# Mean nearest-neighbour distance and surface energy for a set of films with (010) faces that contain nickel

The table below gives calculated values of the mean nearest-neighbour distance and surface energy for 9 films with (010) faces that contain nickel. All calculations used CHGNet 0.3.0 as implemented in the chgnet package.

```
crystal,crystal structure,film,mean nearest-neighbour distance (Å),surface energy (J/m²)
FeNiB2(010),Amm2,4.3 Å,1.95,1.7
YNi(010),Pnma,8.1 Å,2.61,0.9
CoNiF4(010),Cmmm,13.3 Å,2.01,0.4
Hf2NiCu(010),Amm2,9.7 Å,2.58,1.4
La2NiSnO6(010),P2_1/c,8.7 Å,2.11,0.8
CoNiGe2(010),Pmn2_1,15.8 Å,2.35,1.3
TiNi(010),P2_1/m,9.9 Å,2.49,1.3
NiPtGe2(010),Pmn2_1,5.6 Å,2.40,1.0
NiSi(010),Pnma,8.5 Å,2.27,1.3
```

At 1.7 J/m², the surface energy of FeNiB2(010) is the highest in the table. That of CoNiF4(010), 0.4 J/m², is the lowest. In the present data, mean nearest-neighbour distance and surface energy vary largely independently of each other.